## Surface energy and mean nearest-neighbour distance of films with (11-20) faces that contain sulfur from calculation

The surface energy and mean nearest-neighbour distance in this table belong to 16 films with (11-20) faces that contain sulfur and result from calculations with MACE-MPA-0 in MACE 0.3.16.

```
crystal           crystal structure    film  surface energy (J/m²)  mean nearest-neighbour distance (Å)
ZnHg4S5(11-20)                  R3m   8.3 Å                   0.15                               2.4694
Cd2HgSeS2(11-20)               P3m1   8.5 Å                   0.22                               2.5566
CdZnS2(11-20)                   R3m   4.0 Å                   0.25                               2.3374
SnPbTeS(11-20)                  R3m  11.0 Å                   0.25                               2.7962
Cd5Se2S3(11-20)                 R3m   8.5 Å                   0.27                               2.5511
LaBiS3(11-20)                  P3m1   4.6 Å                   0.27                               2.6779
ZrHgS3(11-20)                  R-3c   9.9 Å                   0.29                               2.4322
RbLuSO(11-20)                   R3m   3.7 Å                   0.34                               2.3657
CsLuS2(11-20)                  R-3m   8.1 Å                   0.46                               2.8259
Mg3ZnS4(11-20)                P-6m2   4.2 Å                   0.47                               2.3822
Y2Se2S(11-20)                 P-6m2   4.4 Å                   0.48                               2.6785
BaNa2S2(11-20)                P-3m1   6.8 Å                   0.53                               2.8515
RbYS2(11-20)                   R-3m   8.2 Å                   0.56                               2.8098
In2CS(11-20)                    R3m   5.8 Å                   0.62                               2.2508
Al2CS(11-20)                    R3m   8.5 Å                   0.96                               1.9664
Y2SO2(11-20)                  P-3m1   5.7 Å                   1.17                               2.3178
```

Of all entries, Y2SO2(11-20) shows the highest surface energy (1.17 J/m²) and ZnHg4S5(11-20) the lowest (0.15 J/m²). In this table the mean nearest-neighbour distance does not follow the surface energy in any clear way. The 3 crystals that contain yttrium have a mean surface energy of 0.74 J/m². The others average 0.39 J/m².